**A table of point defects in crystals that contain titanium with their density of states near the Fermi level and substitution energy**

Below are 7 point defects in crystals that contain titanium. Their density of states near the Fermi level and substitution energy come from LDA calculations carried out in VASP.

| crystal | crystal structure | defect | DOS within 0.4 eV of the Fermi level (states/eV per atom) | substitution energy (eV) |
|---|---|---|---|---|
| TiTaNbC3 | P3m1 | Mo-doped, cell of 24 atoms | 0.345 | 1.43 |
| ZrTiN2 | R-3m | B-doped, cell of 32 atoms | 0.337 | 3.22 |
| Ti3V2Si3 | P6_3/mcm | Mo-doped, cell of 32 atoms | 0.686 | 0.32 |
| TiTaAl2 | C2/m | Zn-doped, cell of 36 atoms | 0.616 | 0.45 |
| Ti5WC6 | C2/m | B-doped, cell of 36 atoms | 0.273 | 0.43 |
| Ti | P6/mmm | Ta-doped, cell of 36 atoms | 1.109 | 0.31 |
| Ti2Ag | I4/mmm | Au-doped, cell of 27 atoms | 0.795 | -0.89 |

- Ta-doped Ti has the highest density of states near the Fermi level in the table, 1.109 states/eV per atom, and B-doped Ti5WC6 the lowest, 0.273 states/eV per atom.
- Comparing any two crystals, the one with the higher substitution energy usually has the lower density of states near the Fermi level.
- The tendency does not hold for Mo-doped TiTaNbC3 and B-doped Ti5WC6. Although Mo-doped TiTaNbC3 has the higher substitution energy, 1.43 eV compared with 0.43 eV, its density of states near the Fermi level of 0.345 states/eV per atom is higher than the 0.273 states/eV per atom of B-doped Ti5WC6.

All defects here carry no charge. Their energies assume that atoms are exchanged with the pure elements.